This table collects calculated density, formation energy and mean nearest-neighbour distance for 19 crystals that contain tellurium. The calculations were carried out in SevenNet with SevenNet-0. Unlike the other columns, the mean atomic mass comes straight from the formula rather than from the calculations.

| crystal | mean atomic mass (u) | density (g/cm³) | formation energy (eV/atom) | mean nearest-neighbour distance (Å) |
|---|---|---|---|---|
| CuAsTe2 (R-3m) | 98 | 6.971 | 0.0055 | 2.8230 |
| CuSbTe2 (R-3m) | 110 | 7.046 | -0.0517 | 2.8953 |
| Ge2Sb2Te5 (Cm) | 114 | 5.808 | -0.1004 | 2.8599 |
| Ge2Sb2Te2Se2S (Cm) | 93 | 5.112 | -0.1550 | 2.6240 |
| ZnHg2Te3 (P3m1) | 142 | 6.858 | -0.2765 | 2.7774 |
| PdPtTeS (Pmm2) | 115 | 8.334 | -0.3386 | 2.4148 |
| Pb6Te3SeS2 (P31m) | 147 | 6.043 | -0.3993 | 2.9343 |
| Zn2AlCuTe4 (Aem2) | 91 | 5.273 | -0.4297 | 2.6049 |
| Cd8Te3Se3S2 (Pmm2) | 99 | 6.091 | -0.4455 | 2.7290 |
| ZnCd3Te2Se2 (Cmm2) | 102 | 5.411 | -0.5550 | 2.6377 |
| MgTe2 (Pa-3) | 93 | 5.144 | -0.5562 | 2.8430 |
| CaCu2Te2 (P-3m1) | 84 | 5.717 | -0.6496 | 2.7593 |
| MgZnTe2 (R3m) | 86 | 4.486 | -0.6938 | 2.7199 |
| Zn6TeSeS4 (R3) | 61 | 4.523 | -0.7021 | 2.4028 |
| MgCdTeS (R3m) | 74 | 4.136 | -0.8022 | 2.5733 |
| Mg3Te2Se (I-4m2) | 68 | 3.552 | -1.0050 | 2.7136 |
| Mg4Te2SeS (C2/m) | 58 | 4.170 | -1.0205 | 2.7778 |
| KLaTe2 (R-3m) | 108 | 4.524 | -1.5364 | 3.3392 |
| Na2PrTe2F (Cmmm) | 77 | 3.993 | -1.6816 | 2.8554 |

Of the crystals in the table, CuAsTe2 has the highest formation energy (0.0055 eV/atom) and Na2PrTe2F has the lowest formation energy (-1.6816 eV/atom). There is a general tendency for the formation energy to be higher where the density is higher.

Cd8Te3Se3S2 goes against this. Its density is higher than that of Ge2Sb2Te2Se2S (6.091 g/cm³ against 5.112 g/cm³), yet its formation energy is lower (-0.4455 eV/atom against -0.1550 eV/atom). Zn6TeSeS4 (density 4.523 g/cm³) and KLaTe2 (density 4.524 g/cm³) are nearly identical in density but not in formation energy, which is -0.7021 eV/atom and -1.5364 eV/atom respectively.